**Computed volume per atom and density of states near the Fermi level of crystals that contain palladium**

Calculations with optB86b-vdW in VASP gave volume per atom and density of states near the Fermi level for 15 crystals that contain palladium. The table collects the results.

| crystal | volume per atom (Å³) | DOS within 0.2 eV of the Fermi level (states/eV per atom) |
|---|---|---|
| Pd3IrSi4 (Pm) | 14.755 | 0.24 |
| CoPd3Si3Ge (Pm) | 14.336 | 0.29 |
| NiPdSiGe (Pmm2) | 13.892 | 0.31 |
| Au5Pd (R32) | 17.046 | 0.32 |
| InCuAgPd (P3m1) | 16.629 | 0.33 |
| LiMgHgPd (F-43m) | 16.917 | 0.35 |
| Cu3Pd (Cu3Au type) | 12.539 | 0.38 |
| PdPtSn2 (P-3m1) | 20.299 | 0.42 |
| NiPd2Sn (P4/mmm) | 15.021 | 0.46 |
| PdPb2 (I4/mcm) | 23.460 | 0.49 |
| MnPd (CsCl type) | 14.760 | 0.57 |
| InNiAgPd (P3m1) | 16.156 | 0.60 |
| CuPd (CsCl type) | 13.335 | 0.67 |
| In2Ni3Pd (P-6m2) | 16.215 | 0.87 |
| AgPd3 (I4/mmm) | 15.382 | 1.41 |

Of the crystals in the table, AgPd3 has the highest density of states near the Fermi level, at 1.41 states/eV per atom. The lowest density of states near the Fermi level belongs to Pd3IrSi4, at 0.24 states/eV per atom. The density of states near the Fermi level does not follow the volume per atom in any clear way here. Averaged over the 3 crystals that contain silver, the density of states near the Fermi level is 0.78 states/eV per atom. Averaged over the others, it is 0.45 states/eV per atom.